For 14 molybdenum-doped crystals I give here the change in volume per atom and distance to the site's neighbours. The values come from my own calculations with CHGNet 0.3.0, run in the chgnet package.

| crystal | crystal structure | defect | change in volume (%) | mean distance to neighbours (Å) |
|---|---|---|---|---|
| TiTa2NiO8 | Imm2 | Mo-doped, cell of 36 atoms | -0.2 | 1.999 |
| Hf2TiC3 | P-3m1 | Mo-doped, cell of 24 atoms | -0.2 | 2.223 |
| PbS | rock salt | Mo-doped, cell of 32 atoms | -2.8 | 2.541 |
| Co2PdSi6 | P-3m1 | Mo-doped, cell of 36 atoms | -0.3 | 2.562 |
| La2BiO2 | I4/mmm | Mo-doped, cell of 25 atoms | -3.3 | 3.844 |
| Cu2ZnSnS4 | I-4 | Mo-doped, cell of 40 atoms | -1.1 | 2.293 |
| Al2O3 | R-3c | Mo-doped, cell of 40 atoms | 3.2 | 2.124 |
| Li2TaSbO6 | R3 | Mo-doped, cell of 40 atoms | -0.4 | 2.004 |
| TaAl3 | I4/mmm | Mo-doped, cell of 36 atoms | -0.5 | 2.764 |
| PbTe | rock salt | Mo-doped, cell of 32 atoms | -1.8 | 2.894 |
| In3BiO6 | R3 | Mo-doped, cell of 30 atoms | -0.1 | 2.182 |
| Al2GaInO6 | R3 | Mo-doped, cell of 40 atoms | 3.2 | 2.132 |
| SrTiO3 | cubic perovskite | Mo-doped, cell of 40 atoms | 1.2 | 2.031 |
| TaNO | P2_1/c | Mo-doped, cell of 24 atoms | 0.0 | 2.111 |

Compare Mo-doped Al2O3 and Mo-doped TaNO: similar distance to the site's neighbours, 2.124 Å and 2.111 Å, but distinctly different change in volume per atom, 3.2 % and 0.0 %. Where one crystal has a larger distance to the site's neighbours than another, its change in volume per atom is usually smaller. Mo-doped Al2GaInO6 has a larger distance to the site's neighbours than Mo-doped TiTa2NiO8 (2.132 Å against 1.999 Å), yet its change in volume per atom is larger: 3.2 % against -0.2 %. Among the crystals that contain aluminium, 3 in all, the change in volume per atom averages 2.0 %. The remaining crystals average -0.8 %.